The table lists the calculated formation energy and volume per atom of 11 crystals of space group R3m, obtained with MACE-MPA-0 in MACE 0.3.16. The calculations do not establish whether all of these crystals can be made, and some of them exist only on paper.

| crystal | formation energy (eV/atom) | volume per atom (Å³) |
|---|---|---|
| InGaZnO4 | -1.797 | 12.208 |
| ZrAlAg2BO6 | -2.067 | 13.223 |
| ZrWSiC | -0.335 | 14.228 |
| GaCuS2 | -0.416 | 17.711 |
| AlGa2InP4 | -0.403 | 22.255 |
| Al2Ga3As3P2 | -0.450 | 22.348 |
| FeAuSe2 | 0.008 | 23.938 |
| MnZnSe2 | -0.571 | 24.918 |
| Al4GaSb2As3 | -0.299 | 25.840 |
| Ga6InSb5P2 | -0.158 | 27.961 |
| CdSnTe3 | -0.203 | 30.895 |

In most cases the volume per atom is larger where the formation energy is higher. Although the formation energy of ZrWSiC is higher than that of MnZnSe2 (-0.335 eV/atom against -0.571 eV/atom), its volume per atom is smaller (14.228 Å³ against 24.918 Å³). The tendency likewise fails for FeAuSe2 and Al4GaSb2As3, since FeAuSe2 combines the higher formation energy, 0.008 eV/atom against -0.299 eV/atom, with a smaller volume per atom, 23.938 Å³ against 25.840 Å³. ZrAlAg2BO6 has the lowest formation energy (-2.067 eV/atom), and FeAuSe2 the highest (0.008 eV/atom).